The table covers 7 crystals of space group P-3m1. Its columns give the volume per atom, density and net spin moment per atom, as calculated with PBEsol in Quantum ESPRESSO. The mean atomic mass depends only on the formula. The calculations do not affect it.

```json
[
  {"crystal": "TiVCrN3", "volume per atom (Å³)": 8.74, "mean atomic mass (u)": 32, "density (g/cm³)": 6.11, "net moment per atom (μB)": 0.3},
  {"crystal": "Li2MnO2", "volume per atom (Å³)": 9.10, "mean atomic mass (u)": 20, "density (g/cm³)": 3.68, "net moment per atom (μB)": 1.0},
  {"crystal": "Ti7CrN8", "volume per atom (Å³)": 9.43, "mean atomic mass (u)": 31, "density (g/cm³)": 5.49, "net moment per atom (μB)": 0.1},
  {"crystal": "Nb2CrCN2", "volume per atom (Å³)": 10.01, "mean atomic mass (u)": 46, "density (g/cm³)": 7.68, "net moment per atom (μB)": 0.4},
  {"crystal": "MnCoAg2O4", "volume per atom (Å³)": 10.93, "mean atomic mass (u)": 49, "density (g/cm³)": 7.48, "net moment per atom (μB)": 0.3},
  {"crystal": "CoCuPd", "volume per atom (Å³)": 12.33, "mean atomic mass (u)": 76, "density (g/cm³)": 10.28, "net moment per atom (μB)": 0.7},
  {"crystal": "MnCr2Sb3", "volume per atom (Å³)": 19.19, "mean atomic mass (u)": 87, "density (g/cm³)": 7.56, "net moment per atom (μB)": 1.3}
]
```

Most crystals with a higher density also show a higher mean atomic mass. Compare Nb2CrCN2 and MnCoAg2O4. The density is 7.68 g/cm³ for Nb2CrCN2 and 7.48 g/cm³ for MnCoAg2O4. The mean atomic mass is 46 u for Nb2CrCN2 and 49 u for MnCoAg2O4. So Nb2CrCN2 has the higher density but the lower mean atomic mass. MnCoAg2O4 and MnCr2Sb3 show how the mean atomic mass can differ at a similar density. The density is 7.48 g/cm³ and 7.56 g/cm³. The mean atomic mass is 49 u and 87 u. Among these crystals, the density is highest for CoCuPd and lowest for Li2MnO2. The values are 10.28 g/cm³ and 3.68 g/cm³.